Here you will find calculated values of the Poisson's ratio, Debye temperature, shear modulus and density for 9 crystals that contain selenium. The calculations were done with PET-MAD-S 1.6 in UPET 0.3.1. These results do not tell whether every crystal listed can actually be made. Some are known only from calculations.

```
crystal,structure,Poisson's ratio,elastic Debye temperature (K),shear modulus (GPa),density (g/cm³)
SnSe2,Fd-3m,0.260,220,22.45,5.666
Zn6Be4Te6SeS3,Pm,0.276,287,30.03,4.968
Al2SeS,Pmn2_1,0.290,295,18.61,2.776
Zn3Cd2TeSe4,Imm2,0.315,224,21.87,5.483
Zn3CdSeS3,Amm2,0.324,285,26.34,4.618
Mg4Te2SeS,Cm,0.333,239,16.06,3.341
ZnHgSe2,P6_3mc,0.334,191,19.40,6.752
Cd8Te4SeS3,P3m1,0.374,163,12.37,5.392
Ag2SnSeS2,Cmc2_1,0.408,152,9.09,5.160
```

There is a tendency, with some exceptions, for the density to be lower in crystals where the Debye temperature is higher. Not every pair follows the trend. SnSe2, whose Debye temperature is higher than that of Ag2SnSeS2 (220 K versus 152 K), has a density of 5.666 g/cm³, which is higher than the 5.160 g/cm³ found for Ag2SnSeS2. Of all crystals in the table, ZnHgSe2 has the highest density (6.752 g/cm³) and Al2SeS the lowest (2.776 g/cm³). For the 6 crystals in the table that contain sulfur, the density averages 4.376 g/cm³, while the remaining crystals average 5.967 g/cm³.